## Films with (010) faces: density of states near the Fermi level, work function and surface energy

Table 1 lists the density of states near the Fermi level, work function and surface energy of 9 films with (010) faces, calculated at the PBE level with Quantum ESPRESSO 7.5.

```
crystal,crystal structure,film,DOS within 0.2 eV of the Fermi level (states/eV per atom),work function (eV),surface energy (J/m²)
Si2C(010),C2/m,8.1 Å,0.23,4.50,1.369
HfTiN2(010),Pmmn,6.6 Å,0.40,2.46,1.345
TiPtSi2(010),Pmc2_1,13.3 Å,0.51,4.69,1.484
NiPdSiGe(010),Pmn2_1,11.4 Å,0.54,4.70,1.279
W2MoSi6(010),Fmmm,7.9 Å,0.59,4.48,2.380
PtIrO4(010),Cmmm,12.9 Å,0.60,6.32,1.149
AgMo4(010),Fmmm,6.6 Å,0.94,4.62,2.233
HgPd2Pt(010),C2/m,7.3 Å,1.11,4.74,1.193
CoNi3Pd2(010),Amm2,5.6 Å,1.50,4.78,1.852
```

The density of states near the Fermi level ranges from 0.23 states/eV per atom for Si2C(010) to 1.50 states/eV per atom for CoNi3Pd2(010). A larger work function is, for most entries, accompanied by a higher density of states near the Fermi level. Exceptions do occur. TiPtSi2(010) has a larger work function than W2MoSi6(010) (4.69 eV against 4.48 eV), yet its density of states near the Fermi level is lower (0.51 states/eV per atom against 0.59 states/eV per atom). Of the crystals in the table, 3 contain palladium. Their mean density of states near the Fermi level is 1.05 states/eV per atom, whereas that of the others is 0.55 states/eV per atom. Similar work functions do not guarantee similar densities of states near the Fermi level: TiPtSi2(010) and HgPd2Pt(010) have work functions of 4.69 eV and 4.74 eV but densities of states near the Fermi level of 0.51 states/eV per atom and 1.11 states/eV per atom.